**Results for crystals of space group Pnnm: density, band gap, lattice parameter c and mean nearest-neighbour distance**

Here we have 8 crystals of space group Pnnm. Their density, band gap, lattice parameter c and mean nearest-neighbour distance were computed with SCAN, using VASP.

```json
[
  {"crystal": "CaCl2", "density (g/cm³)": 2.23, "band gap (eV)": 6.07, "c (Å)": 4.137, "mean nearest-neighbour distance (Å)": 2.73},
  {"crystal": "SrCl2", "density (g/cm³)": 2.65, "band gap (eV)": 5.94, "c (Å)": 4.474, "mean nearest-neighbour distance (Å)": 2.88},
  {"crystal": "MgCl2", "density (g/cm³)": 2.48, "band gap (eV)": 5.85, "c (Å)": 3.678, "mean nearest-neighbour distance (Å)": 2.47},
  {"crystal": "CdCl2", "density (g/cm³)": 4.12, "band gap (eV)": 3.28, "c (Å)": 3.885, "mean nearest-neighbour distance (Å)": 2.61},
  {"crystal": "Cs2O", "density (g/cm³)": 4.78, "band gap (eV)": 1.34, "c (Å)": 4.311, "mean nearest-neighbour distance (Å)": 2.83},
  {"crystal": "FeSe2", "density (g/cm³)": 7.22, "band gap (eV)": 1.10, "c (Å)": 3.588, "mean nearest-neighbour distance (Å)": 2.36},
  {"crystal": "OsSe2", "density (g/cm³)": 10.61, "band gap (eV)": 0.61, "c (Å)": 3.790, "mean nearest-neighbour distance (Å)": 2.45},
  {"crystal": "FeB4", "density (g/cm³)": 4.66, "band gap (eV)": 0.00, "c (Å)": 2.995, "mean nearest-neighbour distance (Å)": 1.75}
]
```

The lattice parameter c and the mean nearest-neighbour distance move in the same direction for most of these crystals, with a larger lattice parameter c generally meaning a larger mean nearest-neighbour distance. The tendency does not hold for OsSe2 compared with MgCl2. Although the lattice parameter c of OsSe2 is larger, at 3.790 Å against 3.678 Å, its mean nearest-neighbour distance of 2.45 Å is smaller than the 2.47 Å of MgCl2. For the mean nearest-neighbour distance, the extremes are SrCl2 (2.88 Å) and FeB4 (1.75 Å). Here the mean nearest-neighbour distance increases step by step as one element moves down its group: MgCl2 2.47 Å, CaCl2 2.73 Å, SrCl2 2.88 Å.